Crystals of four elements, calculated entropy at 298 K and bulk modulus

Given below: entropy at 298 K and bulk modulus of 14 crystals of four elements. All values were calculated with PET-OMAD-S, using UPET.

| crystal | structure | entropy at 298 K (J/(K·mol of atoms)) | bulk modulus (GPa) |
|---|---|---|---|
| Ba2TiNbO6 | Fm-3m | 21.4 | 169.17 |
| HfTaCN | P4/mmm | 22.4 | 272.20 |
| BaGaSiH | P3m1 | 27.7 | 49.28 |
| Al3NiPtRh | P4mm | 29.6 | 176.99 |
| ZrTi3Ni4Sn4 | P-43m | 29.9 | 127.93 |
| Li4Zn3CdAs4 | P-43m | 31.4 | 56.33 |
| TaNbRu2Sb2 | P-4m2 | 32.9 | 178.36 |
| AlGa2InAs4 | I-42m | 34.5 | 61.11 |
| YSc3Ni4Bi4 | P-43m | 35.1 | 94.00 |
| SrCaCd4P4 | C2/m | 36.0 | 55.82 |
| Mg4Ag3AuSb4 | P-43m | 40.5 | 63.63 |
| AlInCu2Te4 | I-4 | 41.0 | 51.71 |
| MgCd2Te2S | I-4m2 | 41.5 | 43.32 |
| K3LaY2Te6 | C2/m | 46.1 | 27.59 |

Crystals with a higher bulk modulus mostly have a lower entropy at 298 K. This does not hold for YSc3Ni4Bi4 and BaGaSiH. The bulk modulus of YSc3Ni4Bi4, 94.00 GPa, exceeds the 49.28 GPa of BaGaSiH, but the entropy at 298 K of YSc3Ni4Bi4 is higher: 35.1 J/(K·mol of atoms) against 27.7 J/(K·mol of atoms). The bulk modulus is highest for HfTaCN (272.20 GPa) and lowest for K3LaY2Te6 (27.59 GPa).